### Notes on band gaps of crystals of space group R3m

This table holds the band gaps of 9 crystals of space group R3m, calculated with PBE in GPAW. The geometries come from an earlier relaxation with PBEsol. Mean atomic mass is taken from the formula and is not an output of the runs.

| crystal | band gap (eV) | mean atomic mass (u) |
|---|---|---|
| Ca4In4Sb3As | 0.35 | 88.3 |
| LaCu4Pd | 0.00 | 83.3 |
| HfSiC2 | 1.25 | 57.6 |
| CdGeN2 | 0.00 | 53.3 |
| B2SbAs | 0.70 | 54.6 |
| VCoNiSi3 | 0.41 | 42.1 |
| Ti2NiPtSn2 | 0.62 | 97.8 |
| AgAu2Sn | 0.00 | 155.1 |
| Li4ZnRh2Pb | 0.00 | 63.3 |

I see no clear relation between band gap and mean atomic mass in this table.